Calculated band gaps of crystals that contain zinc

For 7 crystals that contain zinc, the band gaps given here were calculated with G0W0@LDA, using ABINIT 10.8.3. Structural relaxation had been done earlier, with PBEsol. The mean atomic mass is included for comparison. It follows from the formula and was not calculated.

```
crystal     structure  mean atomic mass (u)  band gap (eV)
ZnCdTe2          P3m1                   108            1.4
CdZnS2           P3m1                    60            2.5
LiZnAs   half-Heusler                    49            1.2
CaZn2P2         P-3m1                    47            1.7
MgZnO2          P-6m2                    30            3.4
MgZnO2           P3m1                    30            3.9
ZnBe2N2         P-3m1                    22            4.8
```

As a rule, though with some exceptions, the crystals with the higher mean atomic masses have the smaller band gaps. ZnCdTe2 goes against this trend. Its mean atomic mass is higher than that of LiZnAs, 108 u against 49 u. Yet its band gap is larger, 1.4 eV against 1.2 eV.